Calculations with MACE-MPA-0 in MACE provided the bulk modulus, elastic constant C33 and mean nearest-neighbour distance for the 12 crystals of space group R-3m in the following table.

| crystal | bulk modulus (GPa) | C33 (GPa) | mean nearest-neighbour distance (Å) |
|---|---|---|---|
| Li2Mn3CdO8 | 93.2 | 128 | 1.9390 |
| LiAg3O2 | 60.4 | 72 | 1.9617 |
| CrMoN2 | 220.0 | 266 | 2.1056 |
| Sc4AlN5 | 208.7 | 458 | 2.2065 |
| Zr4NbN5 | 259.8 | 386 | 2.2809 |
| MnNiS2 | 80.6 | 144 | 2.4455 |
| Co2Cu3 | 157.3 | 276 | 2.5088 |
| Fe2Ni2Pt | 183.0 | 296 | 2.5257 |
| Al4NiRhMo2 | 176.1 | 307 | 2.5808 |
| ZrSn3S8 | 36.9 | 76 | 2.5956 |
| Co2Au3 | 151.2 | 217 | 2.7001 |
| Co2Ag3 | 117.4 | 174 | 2.7618 |

Where the bulk modulus is higher, the elastic constant C33 is in most cases higher too. One case against the tendency: CrMoN2, with a higher bulk modulus than Al4NiRhMo2 (220.0 GPa against 176.1 GPa), has an elastic constant C33 of 266 GPa, which is lower than the 307 GPa of Al4NiRhMo2. The 3 crystals that contain nitrogen have a mean bulk modulus of 229.5 GPa, while the others average 117.3 GPa.